Table of transverse speed of sound and bulk modulus for crystals that contain phosphorus

This section reports the transverse speed of sound and bulk modulus of 7 crystals that contain phosphorus. The values were calculated with VASP 6.6.1, using rev-vdW-DF2.

| crystal | structure | transverse speed of sound (km/s) | bulk modulus (GPa) |
|---|---|---|---|
| Ag2PbPI | P3m1 | 1.463 | 41.2 |
| P2O3 | Fd-3m | 1.534 | 8.5 |
| As3P | R-3m | 2.581 | 49.8 |
| AlGaSbP | Pmm2 | 2.955 | 62.0 |
| B3PN2 | Cm | 6.290 | 163.6 |
| BP | zinc blende | 7.399 | 164.2 |
| BP | wurtzite | 7.407 | 164.6 |

The transverse speeds of sound range from 1.463 km/s for Ag2PbPI to 7.407 km/s for BP (wurtzite). A broad positive relation between bulk modulus and transverse speed of sound is observed: a higher bulk modulus mostly goes with a higher transverse speed of sound. This does not hold for Ag2PbPI compared with P2O3. With a higher bulk modulus, 41.2 GPa versus 8.5 GPa, Ag2PbPI nonetheless has a lower transverse speed of sound, 1.463 km/s versus 1.534 km/s. For the subset of 3 crystals that contain boron, the average transverse speed of sound amounts to 7.032 km/s, whereas the other crystals average 2.133 km/s.